## Calculated density and Drude plasma energy for a set of crystals of space group Pmmn

The table lists the density and Drude plasma energy of 14 crystals of space group Pmmn, calculated at the PBEsol level with the unnamed plane-wave code.

| crystal | density (g/cm³) | Drude plasma energy (eV) |
|---|---|---|
| RuB2 | 7.683 | 3.6 |
| RuC2 | 7.489 | 4.5 |
| OsB2 | 12.954 | 4.6 |
| CuRh | 10.944 | 5.1 |
| OsC2 | 11.029 | 5.2 |
| CuIr | 16.321 | 5.2 |
| AgPd | 11.445 | 5.2 |
| CuPt | 16.057 | 5.6 |
| AlAg | 6.950 | 6.5 |
| AlCu | 5.702 | 6.6 |
| AgPt | 15.948 | 6.8 |
| AlSb | 5.302 | 7.0 |
| AgAu | 15.035 | 8.3 |
| CuAg | 10.031 | 8.6 |

Among the crystals considered, CuIr has the highest density (16.321 g/cm³), while AlSb has the lowest (5.302 g/cm³). For the crystals listed, the Drude plasma energy shows no evident dependence on the density. Separating the 3 crystals that contain aluminium from the rest gives mean density values of 5.985 g/cm³ and 12.267 g/cm³, respectively.